**Comparison of crystals that contain oxygen by calculated density, formation energy and effective electron mass**

For 7 crystals that contain oxygen, the density, formation energy and effective electron mass were calculated with PBE using VASP 6.6.1, and the results are given in the table.

| crystal | density (g/cm³) | formation energy (eV/atom) | electron mass (mₑ) |
|---|---|---|---|
| ZrHfO4 (Pban) | 8.11 | -3.47 | 0.9 |
| ZrSi2GeO8 (P3) | 2.50 | -2.59 | 0.7 |
| Hf4Si2GeSnO16 (P-4m2) | 7.14 | -2.82 | 0.7 |
| Sr2SiCO6 (R32) | 3.26 | -2.49 | 0.7 |
| BaHgO2 (R-3m) | 6.13 | -1.62 | 0.6 |
| RbBiO2 (R-3m) | 7.06 | -1.25 | 0.3 |
| Ga3In5O12 (P1) | 6.99 | -1.61 | 0.1 |

Values of the effective electron mass range from 0.1 mₑ for Ga3In5O12 to 0.9 mₑ for ZrHfO4. Across the table, a larger effective electron mass mostly coincides with a lower formation energy. Counter to the trend, RbBiO2 shows a formation energy of -1.25 eV/atom, which is higher than the -1.61 eV/atom found for Ga3In5O12, even though RbBiO2 has the larger effective electron mass (0.3 mₑ against 0.1 mₑ).